## Calculated density and band gap of crystals of space group Immm

The table lists the density and band gap of 6 crystals of space group Immm, calculated with PBEsol in VASP.

```
crystal,density (g/cm³),band gap (eV)
Hf3AlN2,11.265,0.000
Co2Cu3,9.371,0.000
TiMo3,9.116,0.000
VSn3O8,6.380,0.316
MgZn2O3,5.842,1.633
HfTi3O8,5.742,1.978
```

Crystals that contain oxygen (3 of them) have an average band gap of 1.309 eV, and the others one of 0.000 eV. Crystals with a larger band gap mostly have a lower density.